# Computed effective electron mass, effective hole mass and band gap for crystals that contain chlorine

The effective electron mass, effective hole mass and band gap shown here for 7 crystals that contain chlorine were not measured but calculated, with LAK as implemented in VASP. The crystal structures had been relaxed beforehand with PBEsol. Values of the mean atomic mass were taken from the chemical formula and did not come from the calculations.

| crystal | structure | electron mass (mₑ) | mean atomic mass (u) | hole mass (mₑ) | band gap (eV) |
|---|---|---|---|---|---|
| CsSnBrCl2 | P4/mmm | 0.130 | 80.48 | 0.08 | 0.724 |
| NaInICl | P4/mmm | 0.223 | 75.04 | 0.16 | 1.168 |
| Cs3Sb2Cl9 | P321 | 0.932 | 68.66 | 0.83 | 2.622 |
| CrH12IN4Cl2 | C2/m | 1.784 | 15.90 | 3.38 | 3.079 |
| BaCl2 | P-62m | 0.578 | 69.41 | 1.20 | 5.152 |
| Li3ICl2 | I4/mmm | 0.501 | 36.44 | 0.66 | 5.530 |
| CaH12Cl2O6 | P321 | 0.449 | 10.43 | 1.83 | 5.597 |

The band gap was largest for CaH12Cl2O6, at 5.597 eV, and smallest for CsSnBrCl2, at 0.724 eV. In most cases, a higher mean atomic mass was accompanied by a smaller band gap. An exception to this tendency was BaCl2: its mean atomic mass was higher than that of Cs3Sb2Cl9 (69.41 u against 68.66 u), yet its band gap was larger (5.152 eV against 2.622 eV). The crystals Cs3Sb2Cl9 and BaCl2 had nearly the same mean atomic mass (68.66 u and 69.41 u) but clearly different values of band gap (2.622 eV and 5.152 eV).